We consider 14 tellurium vacancies. Their maximum shift of a host atom, defect formation energy, outward shift of the neighbours and gap between filled and empty levels were computed in VASP 6.6.1 at the PBEsol level and are listed below.

```
crystal,crystal structure,defect,max. shift of a host atom (Å),defect formation energy (eV),mean outward shift of neighbours (Å),gap between filled and empty levels (eV)
Al4TeSeS2,–,"Te vacancy, sheet, cell of 31 atoms",0.464,1.78,-0.326,1.347
ZnCd3Te4,P-43m,"Te vacancy, cell of 31 atoms",0.784,2.40,-0.377,1.261
Zn6Te5Se,P3m1,"Te vacancy (site 4 of 5), cell of 35 atoms",0.834,3.10,-0.435,0.687
Cd2HgTe3,I-4m2,"Te vacancy (next to 2 Cd and 2 Hg), cell of 29 atoms",0.944,1.87,-0.130,0.546
Sb2TeSeS,–,"Te vacancy (3-fold site), sheet, cell of 19 atoms",0.293,1.10,-0.093,0.395
CdHg2Te3,P3m1,"Te vacancy (next to 1 Cd and 3 Hg), cell of 23 atoms",3.824,1.49,-0.646,0.310
BiSb3Te6,–,"Te vacancy (site 4 of 6), sheet, cell of 19 atoms",0.323,1.77,-0.150,0.124
Be4TeO7,F-43m,"Te vacancy, cell of 47 atoms",0.293,14.14,0.153,0.070
Pb4TeSe3,Pm-3m,"Te vacancy, cell of 31 atoms",0.164,1.59,-0.164,0.000
SnPbTe2,P4/nmm,"Te vacancy (next to 5 Pb and 1 Sn), cell of 31 atoms",0.556,1.92,-0.142,0.000
Bi2Sb2Te5Se,–,"Te vacancy (site 3 of 5), sheet, cell of 19 atoms",0.308,1.82,-0.143,0.000
Cu3TeS3Cl,R3m,"Te vacancy, cell of 31 atoms",0.531,1.74,-0.253,0.000
AgAuTe4,P2/c,"Te vacancy (4-fold site), cell of 23 atoms",0.313,1.22,0.089,0.000
Hg3Te2Se,P3m1,"Te vacancy (site 1 of 2), cell of 23 atoms",1.132,1.75,-0.486,0.000
```

Crystals with a larger maximum shift of a host atom tend to have a smaller outward shift of the neighbours. The rule is not strict. The Te vacancy in Cd2HgTe3 is an exception. Its maximum shift of a host atom is larger than that of the Te vacancy in Al4TeSeS2 (0.944 Å against 0.464 Å). Yet its outward shift of the neighbours, −0.130 Å, is larger than that of the Te vacancy in Al4TeSeS2, −0.326 Å. At the top of the range lies the Te vacancy in Be4TeO7, with an outward shift of the neighbours of 0.153 Å. At the bottom lies the Te vacancy in CdHg2Te3, with −0.646 Å. The defect energies are for neutral defects. Atoms are taken to be exchanged with the pure elements.